# Calculated bulk modulus, shear modulus and electron–phonon coupling constant of crystals of space group Im-3m

For 10 crystals of space group Im-3m, the bulk modulus, shear modulus and electron–phonon coupling constant were calculated with PBEsol in the unnamed code. The values are collected in the following table.

\begin{tabular}{lrrr}
\hline
crystal & bulk modulus (GPa) & shear modulus (GPa) & electron–phonon coupling λ \\
\hline
Ta3W5 & 279.4 & 110 & 0.192 \\
Nb3W5 & 267.9 & 113 & 0.208 \\
Ti3Mo5 & 209.7 & 28 & 0.952 \\
V7Pt & 221.4 & 72 & 0.294 \\
V3Mo5 & 254.6 & 96 & 0.264 \\
V7Rh & 217.7 & 47 & 0.718 \\
V7Cu & 196.1 & 56 & 0.768 \\
Ti3W5 & 233.9 & 64 & 0.807 \\
V3W5 & 279.4 & 108 & 0.206 \\
Ta3Mo5 & 256.1 & 101 & 0.236 \\
\hline
\end{tabular}

Among these crystals, Ti3Mo5 has the largest electron–phonon coupling constant, at 0.952, and Ta3W5 the smallest, at 0.192. The electron–phonon coupling constant and the shear modulus tend to move in opposite directions: where the electron–phonon coupling constant is larger, the shear modulus is mostly lower. Ti3W5 and V7Rh run against this tendency. Ti3W5 has the larger electron–phonon coupling constant of the two (0.807 and 0.718), while its shear modulus is higher (64 GPa and 47 GPa).